## Transverse speed of sound, formation energy and longitudinal speed of sound across a set of crystals that contain sodium

We start from 12 crystals that contain sodium. For each of them the table gives the transverse speed of sound, formation energy and longitudinal speed of sound, calculated at the PET-OMAD-S level with UPET.

```
crystal     structure  transverse speed of sound (km/s)  formation energy (eV/atom)  longitudinal speed of sound (km/s)
NaAlS2          I-42d                               2.6                      −1.211                                4.98
NaLiSc2Te4     P4/mmm                               2.3                      −1.050                                4.13
NaBiS2           Cmmm                               2.2                      −0.771                                3.86
NaGaSe2          R-3m                               2.2                      −0.733                                4.01
NaLi3Br4        Pm-3m                               2.2                      −1.634                                3.80
NaLi4Ag3S4      P-43m                               2.1                      −0.796                                4.32
Na3Li4AgS4      P-43m                               2.0                      −1.024                                4.47
NaAgCl2          P3m1                               1.7                      −1.119                                3.56
NaAgCl2         P-3m1                               1.7                      −1.121                                3.57
KNa3Ag8S6          Cm                               1.6                      −0.438                                3.32
KNaAg4S3           Cm                               1.5                      −0.452                                3.21
NaInS2          I-42d                               1.5                      −0.863                                3.43
```

In most cases, the crystal with the higher longitudinal speed of sound also has the higher transverse speed of sound. A counterexample is found in Na3Li4AgS4 and NaBiS2: 4.47 km/s against 3.86 km/s in longitudinal speed of sound, so Na3Li4AgS4 has the higher longitudinal speed of sound, but 2.0 km/s against 2.2 km/s in transverse speed of sound, so its transverse speed of sound is lower. NaLi4Ag3S4 and NaGaSe2 likewise do not follow the pattern, because NaLi4Ag3S4 combines the higher longitudinal speed of sound (4.32 km/s versus 4.01 km/s) with a transverse speed of sound that is lower (2.1 km/s versus 2.2 km/s). Of the crystals in the table, NaAlS2 has the highest longitudinal speed of sound, 4.98 km/s, and KNaAg4S3 has the lowest, 3.21 km/s.

These results do not establish that each crystal can be made. Some of the structures here exist only on paper.